Below are minimum direct gap and effective hole mass for 11 crystals of space group Cm. All values come from GLLB-SC calculations run in GPAW 26.7.0. The calculations start from structures that had already been relaxed with r2SCAN.

| crystal | minimum direct gap (eV) | hole mass (mₑ) |
|---|---|---|
| Mg2ZnCdSeS3 | 3.76 | 0.618 |
| AlGa2P3 | 2.53 | 0.356 |
| ZnCdTe2 | 1.51 | 0.242 |
| Li2AsPS6 | 3.09 | 1.322 |
| ZnCdHgTe3 | 0.69 | 0.113 |
| Ge2Bi2Se5 | 0.97 | 0.484 |
| Mg3ZnCd2Se3S3 | 3.22 | 0.517 |
| Si10GeSn | 1.22 | 0.227 |
| Al5GaP6 | 3.11 | 0.364 |
| Ga5InN6 | 2.26 | 0.525 |
| Si13Ge | 1.21 | 0.231 |

A larger minimum direct gap tends to come with a larger effective hole mass. ZnCdTe2 and Ge2Bi2Se5 go against this. ZnCdTe2 has the larger minimum direct gap (1.51 eV against 0.97 eV), yet its effective hole mass, 0.242 mₑ, is smaller than that of Ge2Bi2Se5, 0.484 mₑ. Crystals that contain sulfur, 3 in number, average 0.819 mₑ in effective hole mass, compared with 0.318 mₑ for the rest. Li2AsPS6 and Al5GaP6 have nearly the same minimum direct gap (3.09 eV and 3.11 eV) but clearly different effective hole masses (1.322 mₑ and 0.364 mₑ).